**Distance to the site's neighbours and change in volume per atom for point defects in crystals that contain germanium**

Below are the distance to the site's neighbours and change in volume per atom of 15 point defects in crystals that contain germanium, each obtained from an LDA calculation in VASP.

\begin{tabular}{lrrrr}
\hline
crystal & crystal structure & defect & mean distance to neighbours (Å) & change in volume (\%) \\
\hline
Si3Ge4Sn & Cm & 16.7\% B & 2.1388 & -5.3 \\
Si2Ge2SnC & P3m1 & Ga-doped, cell of 24 atoms & 2.1599 & -2.2 \\
Mg2SiGeO6 & R3 & Sn-doped, cell of 40 atoms & 2.3226 & 4.6 \\
ZnGeP2 & I-42d & Ga-doped, cell of 32 atoms & 2.3242 & -0.1 \\
SiGe2C & R3m & Al-doped, cell of 28 atoms & 2.3422 & -0.2 \\
SiGe5 & C2/m & Ga-doped, cell of 24 atoms & 2.4046 & -0.1 \\
Ge & P6\_3/mmc & Si-doped, cell of 32 atoms & 2.4117 & -0.7 \\
Ti4Co7Ge6 & Im-3m & 7.14\% Ru & 2.4146 & 1.3 \\
Si3Ge5 & P3m1 & Al-doped, cell of 32 atoms & 2.4177 & 0.2 \\
Si5Ge4Sn & Imm2 & 20\% Ga & 2.4229 & 1.3 \\
SiGe & P3m1 & S-doped, cell of 24 atoms & 2.4725 & -0.3 \\
SrLi2GeS4 & I-42m & 25\% Cl, +0.8\% biaxial strain in the (001) plane & 2.5234 & 2.4 \\
Ge3Sn & P-6m2 & 12.5\% In & 2.6052 & -0.2 \\
Ge5Sn3 & P3m1 & 8.33\% In & 2.6173 & -0.3 \\
NaGe3P3 & Pmc2\_1 & Ca-doped, cell of 28 atoms & 2.9301 & -0.4 \\
\hline
\end{tabular}

Ca-doped NaGe3P3 has the largest distance to the site's neighbours in the table (2.9301 Å), and Si3Ge4Sn with 16.7% B has the smallest distance to the site's neighbours (2.1388 Å). In this set, the distance to the site's neighbours is no guide to the change in volume per atom. Sn-doped Mg2SiGeO6 and Al-doped SiGe2C have nearly the same distance to the site's neighbours (2.3226 Å and 2.3422 Å) but clearly different change in volume per atom (4.6 % and -0.2 %). Mean distance to the site's neighbours: 2.3352 Å for the 8 crystals that contain silicon, 2.5466 Å for the rest.